**Table of maximum shift of a host atom and defect formation energy for point defects in crystals that contain oxygen**

Here 11 point defects in crystals that contain oxygen are compared by their maximum shift of a host atom and defect formation energy, each value calculated with MACE-MPA-0 as implemented in MACE.

\begin{tabular}{lrrrr}
\hline
crystal & crystal structure & defect & max. shift of a host atom (Å) & defect formation energy (eV) \\
\hline
La2Sn2O7 & Fd-3m & O vacancy (next to 4 La), cell of 43 atoms & 0.1 & 6.623 \\
Ga3InO6 & Cm & In-on-Ga antisite (site 2 of 3), cell of 30 atoms & 0.2 & 1.392 \\
La3YO6 & P3m1 & O vacancy (site 3 of 6), cell of 29 atoms & 0.2 & 5.742 \\
Ca3BAsO3 & P6\_3/mmc & Ca vacancy (6-fold site), cell of 47 atoms & 0.3 & 2.099 \\
Si2CO6 & C2 & H interstitial, cell of 37 atoms & 0.5 & 0.411 \\
Si3GeO8 & C2/m & O vacancy (site 3 of 3), cell of 35 atoms & 0.6 & 5.807 \\
SiGeSn2O8 & Cmmm & O vacancy (next to 1 Ge, 1 Si and 1 Sn), cell of 23 atoms & 0.9 & 3.629 \\
MgZn2CdO4 & P3m1 & O interstitial, cell of 33 atoms & 0.9 & 1.231 \\
KLiTa2O6 & R3 & O vacancy (3-fold site), cell of 29 atoms & 0.9 & 5.502 \\
YScSiO5 & C2 & Y interstitial, cell of 33 atoms & 1.4 & 2.913 \\
GaInO3 & R-3 & Ga interstitial, cell of 41 atoms & 1.5 & 3.604 \\
\hline
\end{tabular}

The defect formation energy ranges from 0.411 eV for the H interstitial in Si2CO6 up to 6.623 eV for the O vacancy in La2Sn2O7. If the crystals are sorted by defect formation energy, the maximum shift of a host atom column does not follow in any clear way. Similar defect formation energy does not guarantee similar maximum shift of a host atom, as the O vacancy in SiGeSn2O8 (3.629 eV, 0.9 Å) and the Ga interstitial in GaInO3 (3.604 eV, 1.5 Å) show. For these neutral defects, the energies correspond to exchanging atoms with the pure elements.